For 14 crystals of three elements, the table lists density and mean nearest-neighbour distance. These are calculated values, obtained with optB88-vdW in Quantum ESPRESSO. Unlike the other values, the mean atomic mass does not depend on the calculations, only on the formula.

```
crystal	mean atomic mass (u)	density (g/cm³)	mean nearest-neighbour distance (Å)
RbClO3 (R3m)	33.78	3.3	1.83
RbBrO3 (R3m)	42.67	4.0	1.98
RbIO3 (R3m)	52.07	4.7	2.10
Al3As2P (I-4m2)	43.63	3.2	2.44
ZnNiCu2 (P4/mmm)	62.79	8.8	2.53
AlIn2As3 (I-4m2)	80.23	4.9	2.58
NbGaBr6 (R-3)	80.26	4.3	2.61
Hg2SeS (P3m1)	128.05	7.4	2.63
Li2AlPd (F-43m)	36.82	4.3	2.64
Y3TlC (Pm-3m)	96.62	6.8	2.65
GaAlSb2 (P3m1)	85.06	4.7	2.68
HfTiGe2 (Pmma)	92.90	8.8	2.68
LiInTe2 (R3m)	94.24	4.7	2.74
LiYTe2 (R3m)	87.76	4.0	2.85
```

In most cases a higher mean atomic mass goes with a larger mean nearest-neighbour distance, although there are exceptions. ZnNiCu2 has a higher mean atomic mass than Li2AlPd (62.79 u against 36.82 u), but its mean nearest-neighbour distance, 2.53 Å, is smaller than that of Li2AlPd, 2.64 Å. Replacing one element by the next one down its group raises the mean nearest-neighbour distance at each step: RbClO3 1.83 Å, RbBrO3 1.98 Å, RbIO3 2.10 Å. The mean nearest-neighbour distance ranges from 1.83 Å for RbClO3 up to 2.85 Å for LiYTe2.